Crystals that contain nitrogen compared by effective electron mass, effective hole mass, volume per atom and bulk modulus

Each row is one of 7 crystals that contain nitrogen, with its calculated effective electron mass, effective hole mass, volume per atom and bulk modulus. The method was r2SCAN+rVV10, and the program was VASP.

```
crystal          electron mass (mₑ)  hole mass (mₑ)  volume per atom (Å³)  bulk modulus (GPa)
BN (R3m)                        0.5             0.9                 8.748                 148
Sc5GaN6 (P-62m)                 0.5             0.4                13.012                 176
Au4BrN (P-43m)                  0.5             0.4                22.433                  76
Ca3PN (Pm-3m)                   0.3             0.3                20.748                  67
Ga5BN6 (P-62m)                  0.3             1.8                12.399                 111
GaInN2 (R-3m)                   0.3             0.6                10.965                 212
Ca3BiN (Pm-3m)                  0.2             0.2                23.292                  62
```

Crystals with a larger volume per atom tend to have a lower bulk modulus. Sc5GaN6 breaks the tendency. With 13.012 Å³, its volume per atom is larger than the 8.748 Å³ of BN. Its bulk modulus of 176 GPa is higher than the 148 GPa of BN. The bulk modulus of GaInN2 is the highest here, at 212 GPa. That of Ca3BiN is the lowest, at 62 GPa. Split the table. The 3 crystals that contain gallium average 166 GPa in bulk modulus, the remaining ones 88 GPa.